We calculated the Fermi velocity and lattice parameter a of 12 crystals of the Cu3Au type. The method was PBE, and the program was VASP.

```
crystal,mean Fermi velocity (×10⁵ m/s),a (Å)
LaTl3,5.9,4.902
LuMg3,5.3,4.614
Zr3Cd,2.7,4.461
Nb3Ag,3.6,4.167
Pt3Pb,2.9,4.129
Ag3Pd,8.9,4.090
LuPt3,3.8,4.086
Ta3Ni,3.5,4.049
VPt3,2.5,3.917
Ni3Sn,1.7,3.735
NbCo3,2.5,3.630
AlNi3,2.4,3.566
```

The lattice parameter a is largest for LaTl3 (4.902 Å) and smallest for AlNi3 (3.566 Å). As a rule, the lattice parameter a is larger where the Fermi velocity is higher. The rule does not always hold. Among the departures from this tendency is LuPt3. Its Fermi velocity of 3.8 ×10⁵ m/s exceeds the 2.7 ×10⁵ m/s of Zr3Cd, whereas its lattice parameter a (4.086 Å) is smaller than the 4.461 Å found for Zr3Cd. Compare Ag3Pd with LuMg3 as well. Their Fermi velocities are 8.9 ×10⁵ m/s and 5.3 ×10⁵ m/s, so the Fermi velocity of Ag3Pd is higher. Their lattice parameters a are 4.090 Å and 4.614 Å. The lattice parameter a of Ag3Pd is thus smaller, which again goes against the trend. Split the table in two. The 3 crystals that contain nickel have a mean lattice parameter a of 3.783 Å. The remaining ones average 4.222 Å.